## Computed formation energies for crystals of two elements

Calculated with PBEsol in VASP, the formation energies of 11 crystals of two elements are collected in the table below. Mean atomic masses in the table follow directly from the formulas and are not results of the calculations.

```
crystal   structure  formation energy (eV/atom)  mean atomic mass (u)
V3Sn       P6_3/mmc                     -0.0599                 67.88
Li3Ag    Cu3Au type                     -0.1163                 32.17
Ag3Pb         Fm-3m                      0.0815                132.70
YN         P6_3/mmc                     -1.7624                 51.46
NiPt           Pmmn                     -0.0401                126.89
CO2          P3_221                     -0.8993                 14.67
Al3Ru2     P6_3/mmc                     -0.1480                 56.62
Ta2Se3       P2_1/m                     -0.7871                119.76
SiPb9           R3m                      0.3664                189.29
AlIn3        I4/mmm                      0.1037                 92.86
PdIr5         P-3m1                      0.0301                177.92
```

The formation energy and the mean atomic mass tend to rise together: crystals with a higher formation energy mostly show a higher mean atomic mass. Compare V3Sn and Ta2Se3. Although the formation energy of V3Sn is higher (-0.0599 eV/atom against -0.7871 eV/atom), its mean atomic mass (67.88 u) is lower than the 119.76 u of Ta2Se3.